### Bulk modulus, mean nearest-neighbour distance and density for a set of crystals of space group Pm-3m that contain sulfur

This entry covers 6 crystals of space group Pm-3m that contain sulfur. Their bulk modulus, mean nearest-neighbour distance and density were calculated with LDA, using SIESTA 5.4.2.

| crystal | bulk modulus (GPa) | mean nearest-neighbour distance (Å) | density (g/cm³) |
|---|---|---|---|
| Cd4SO3 | 143.68 | 2.410 | 7.9 |
| SrPb3S4 | 64.34 | 2.945 | 6.8 |
| Cd4S3O | 102.90 | 2.597 | 6.7 |
| Sr3PbS4 | 60.65 | 2.956 | 4.8 |
| Ca3SnS | 47.23 | 2.800 | 3.3 |
| S | 100.15 | 2.543 | 3.2 |

A larger mean nearest-neighbour distance usually goes with a lower bulk modulus here. This is a tendency, not a strict rule. SrPb3S4 and Ca3SnS do not fit the tendency. The mean nearest-neighbour distance is 2.945 Å for SrPb3S4 and 2.800 Å for Ca3SnS. The bulk modulus is 64.34 GPa for SrPb3S4 and 47.23 GPa for Ca3SnS, so the bulk modulus of SrPb3S4 is higher. The highest bulk modulus here is 143.68 GPa, for Cd4SO3. The lowest is 47.23 GPa, for Ca3SnS.